**Data set of films with (100) faces with work function and mean nearest-neighbour distance**

In this table, 12 films with (100) faces appear with their work function and mean nearest-neighbour distance. None of the numbers were measured. All were calculated with r2SCAN in the unnamed code.

```
crystal       crystal structure                     film  work function (eV)  mean nearest-neighbour distance (Å)
TiWO4(100)              P-42_1m                    9.6 Å                4.93                                 1.89
FeAs2(100)                 Pnnm                   10.5 Å                4.86                                 2.31
ReGe2(100)                 C2/m                   16.0 Å                4.71                                 2.53
AlCuAg(100)                I4mm                    4.7 Å                4.25                                 2.56
Ta2Ni3(100)              P4/nmm                    9.4 Å                4.22                                 2.50
Ti2NiSn(100)               Ama2                    6.8 Å                4.19                                 2.57
In4CuAg(100)                  –  10 Å, In at the surface                4.07                                 2.73
ThCoSi3(100)               I4mm                   10.3 Å                4.00                                 2.40
ThBi2(100)               P4/nmm                    6.8 Å                3.97                                 3.23
FeCo(100)                     –   8 Å, Fe at the surface                3.77                                 2.39
TaNbN(100)               P4/nmm                    6.3 Å                3.57                                 2.11
Ba2IrO4(100)             I4/mmm                   10.0 Å                3.17                                 2.19
```

At the top end of the work function range stands TiWO4(100) with 4.93 eV. The bottom end is Ba2IrO4(100) with 3.17 eV. Sorting the entries by work function does not put them in any recognisable order of mean nearest-neighbour distance.